Volume per atom and density across crystals that contain sulfur

Here are volume per atom and density for 13 crystals that contain sulfur. None of these are measured. They were calculated with PBE in VASP.

```
crystal	structure	volume per atom (Å³)	density (g/cm³)
VS	R-3m	13.9	4.958
MoS	P6_3/mmc	17.7	6.011
Be3Cd2S	P4/mmm	18.2	4.327
Zr3S	Cu3Au type	19.2	6.593
BeTeS4	Cmmm	20.0	3.670
Sc4SiS2	P3m1	20.7	3.123
CaS	Fd-3m	21.5	2.786
Pt2SeS	P6/mmm	22.6	9.198
LaAgS2	P4/nmm	23.7	5.437
ScGa5S	Immm	27.9	3.614
HoS4	Pm-3m	28.1	3.464
Sn2Bi2S	P-3m1	29.2	7.816
Dy3GaS2	Cmmm	43.3	3.968
```

The volume per atom ranges from 13.9 Å³ for VS to 43.3 Å³ for Dy3GaS2. Sorting by volume per atom gives no clear order in density. The two look unrelated in this set. To get the density, divide the mean atomic mass by the volume per atom. In u and Å³, the result times 1.6605 is the density in g/cm³.

Keep in mind that PBE usually overestimates volumes a little. The densities are therefore a little low.